Density of states near the Fermi level and work function, computed for films with (110) faces

The following table gives density of states near the Fermi level and work function for 17 films with (110) faces, as calculated by GPAW at the PBEsol level. Before the property calculations, each structure was relaxed with PBE.

| crystal | crystal structure | film | DOS within 0.2 eV of the Fermi level (states/eV per atom) | work function (eV) |
|---|---|---|---|---|
| Pt(110) | fcc | 7.0 Å | 1.93 | 5.2 |
| FeCo(110) | CsCl type | 6.0 Å | 0.83 | 4.1 |
| Ni3Sn4(110) | C2/m | 7.8 Å | 0.68 | 4.5 |
| LiMg2Ag(110) | Heusler | 4.7 Å | 0.57 | 3.6 |
| CuSe2(110) | Pnnm | 7.9 Å | 0.50 | 5.2 |
| TiH2(110) | fluorite | 7.8 Å | 0.50 | 3.2 |
| PtSn4(110) | Ccce | 8.5 Å | 0.48 | 4.2 |
| AlCo(110) | CsCl type | 22.2 Å | 0.48 | 4.9 |
| TaIrSi2(110) | Pmn2_1 | 10.0 Å | 0.47 | 4.7 |
| GaSb(110) | P4/mmm | 11.6 Å | 0.46 | 4.4 |
| Hf2NbSi6(110) | – | 11 Å, Nb at the surface | 0.45 | 3.8 |
| In(110) | – | 15 Å, In at the surface | 0.44 | 3.9 |
| TaC(110) | rock salt | 11.1 Å | 0.37 | 4.2 |
| InAuPdPt(110) | Pmm2 | 7.1 Å | 0.35 | 4.9 |
| Hf2TiC3(110) | – | 10 Å, Ti at the surface | 0.31 | 4.1 |
| Ag(110) | fcc | 8.8 Å | 0.30 | 4.3 |
| LiAl(110) | Fd-3m | 20.2 Å | 0.18 | 4.1 |

Across the listed crystals, density of states near the Fermi level and work function vary without a clear connection. For the 3 entries that contain platinum, the mean density of states near the Fermi level is 0.92 states/eV per atom. It is 0.47 states/eV per atom for all other entries.